Crystals of space group P3_121: minimum direct gaps

This table reports calculated minimum direct gaps for 7 crystals of space group P3_121. The calculations were made with SCAN in VASP. The structures used here had previously been relaxed with PBE. The mean atomic mass follows directly from the formula and does not depend on the calculations.

| crystal | mean atomic mass (u) | minimum direct gap (eV) |
|---|---|---|
| Te | 127.6 | 0.214 |
| CdTe | 120.0 | 0.340 |
| SnO2 | 50.2 | 2.256 |
| GeO2 | 34.9 | 3.826 |
| TiO2 | 26.6 | 3.869 |
| GaPO4 | 27.4 | 5.037 |
| SiO2 | 20.0 | 6.523 |

As a tendency, the mean atomic mass and the minimum direct gap run in opposite directions: the crystals whose mean atomic mass is higher mostly have a minimum direct gap that is smaller. Compared with TiO2, GaPO4 has a higher mean atomic mass, 27.4 u against 26.6 u. Its minimum direct gap, however, is larger: 5.037 eV for GaPO4 and 3.869 eV for TiO2. Each step down the group in SiO2 6.523 eV, GeO2 3.826 eV, SnO2 2.256 eV brings a decrease in minimum direct gap.